**Surface energy and mean nearest-neighbour distance across a set of films that contain silicon**

The table below lists the surface energy and mean nearest-neighbour distance of 14 films that contain silicon. All values were calculated with MACE-MPA-0 in MACE 0.3.16.

```
crystal          crystal structure    film  surface energy (J/m²)  mean nearest-neighbour distance (Å)
Ni2Si(111)            antifluorite   9.1 Å                    1.4                                2.266
AlCo2Si2(11-20)              P-3m1   5.8 Å                    1.6                                2.285
NbSi2BiO8(100)               I-4m2   6.9 Å                    0.5                                1.739
PdPtSiGe(100)               Pmn2_1   7.2 Å                    1.2                                2.444
NbReSi(10-10)                P-62m   6.0 Å                    2.6                                2.520
NbSiAs(100)                 P4/nmm   6.9 Å                    1.9                                2.575
CoCuSi4(11-20)                R-3m   5.8 Å                    1.0                                2.330
MnCo2Si(110)               Heusler   5.8 Å                    1.9                                2.377
VW2Si6(010)                   C2/m   9.0 Å                    1.9                                2.516
MgSiO3(001)                   C2/c   4.9 Å                    1.0                                1.708
Ni3PdSiGe(010)              P2_1/m   3.8 Å                    1.6                                2.353
Al4SiO8(001)                  C2/m   7.4 Å                    1.4                                1.789
WMoSi4(100)                   Cmmm  11.2 Å                    2.1                                2.549
CoNiSiGe(001)                 P2_1  13.8 Å                    1.1                                2.356
```

The mean nearest-neighbour distance and the surface energy seem to follow each other: in most cases, a crystal with a larger mean nearest-neighbour distance also has a higher surface energy. An exception is PdPtSiGe(100): its mean nearest-neighbour distance is larger than that of AlCo2Si2(11-20) (2.444 Å against 2.285 Å), yet its surface energy is lower (1.2 J/m² against 1.6 J/m²). If the table is split, the 3 crystals that contain oxygen give a mean surface energy of 1.0 J/m², and the remaining crystals give 1.7 J/m².